Results for crystals of four elements: mean nearest-neighbour distance and transverse speed of sound

The following 12 crystals of four elements were calculated with PET-OMAD-S in UPET 0.3.1. The table gives their mean nearest-neighbour distance and transverse speed of sound. Mean atomic masses are taken from the chemical formulas, not from the calculations.

```
crystal       structure  mean nearest-neighbour distance (Å)  transverse speed of sound (km/s)  mean atomic mass (u)
HfAlIrRu          F-43m                                 2.69                               2.9                124.69
Cd2Pb3Te2S3         R3m                                 2.90                               1.6                119.78
Bi4TeSeO4          Cmmm                                 2.53                               1.7                110.65
Sr6SnPbO2         Fm-3m                                 2.76                               2.6                 88.36
NbW2CN2            Amm2                                 2.17                               3.7                 83.44
La3Lu4ScS12          Pm                                 2.64                               1.8                 77.31
Al2Ga5Sb3As4        R3m                                 2.50                               2.5                 76.25
V2W2BC3              Cm                                 2.00                               3.3                 64.55
Ga3AsPN            Imm2                                 2.21                               3.0                 54.85
Al2Ga2SbN3           Pm                                 1.97                               2.7                 44.65
Mg6Cd2SeS7           Cm                                 2.46                               2.3                 42.13
Sc4Al3GaN8           Pm                                 2.08                               5.7                 27.66
```

Of the crystals in the table, Sc4Al3GaN8 has the highest transverse speed of sound, at 5.7 km/s, and Cd2Pb3Te2S3 has the lowest transverse speed of sound, at 1.6 km/s. The transverse speed of sound mostly decreases as the mean nearest-neighbour distance increases, with some exceptions. HfAlIrRu is an exception to this: its mean nearest-neighbour distance is larger than that of Mg6Cd2SeS7 (2.69 Å against 2.46 Å), yet its transverse speed of sound is higher (2.9 km/s against 2.3 km/s). Of the crystals listed, 4 contain nitrogen. Their mean transverse speed of sound is 3.8 km/s, while the others average 2.3 km/s.